For 11 crystals of space group Cm, we calculated the formation energy, density and mean nearest-neighbour distance with rev-vdW-DF2, running CP2K 2026.2. Here is what came out. The mean atomic mass is given by the formula of each crystal and is not an output of the calculations.

\begin{tabular}{lrrrr}
\hline
crystal & formation energy (eV/atom) & density (g/cm³) & mean atomic mass (u) & mean nearest-neighbour distance (Å) \\
\hline
Si3GeSnC & 0.40 & 4.1 & 47.93 & 2.150 \\
Ta2NbWMo2C3N3 & -0.69 & 12.1 & 75.72 & 2.172 \\
NbMoS4 & -1.14 & 4.7 & 52.85 & 2.440 \\
Si3Ge2Sn & 0.12 & 4.0 & 58.04 & 2.449 \\
NbSnSe2S2 & -0.54 & 4.9 & 72.28 & 2.575 \\
NbMoSe4 & -0.75 & 6.5 & 84.12 & 2.576 \\
HfSeS & -1.61 & 6.9 & 96.51 & 2.577 \\
NbMoTe4 & -0.35 & 7.1 & 116.54 & 2.776 \\
InSbTe2Se & -0.22 & 6.0 & 114.15 & 2.821 \\
ScGe2SbTe5 & -0.39 & 5.7 & 105.55 & 2.846 \\
In2Sb2Te3Se3 & -0.24 & 6.1 & 109.29 & 2.846 \\
\hline
\end{tabular}

Here is the mean nearest-neighbour distance along one group: NbMoS4 2.440 Å, NbMoSe4 2.576 Å, NbMoTe4 2.776 Å. It increases at every step. On the whole, the mean nearest-neighbour distance follows the mean atomic mass upward, although some crystals may not fit the trend. The trend does not hold for NbMoTe4 compared with ScGe2SbTe5. With 116.54 u against 105.55 u, NbMoTe4 has the higher mean atomic mass, but its mean nearest-neighbour distance of 2.776 Å is smaller than that of ScGe2SbTe5, which is 2.846 Å.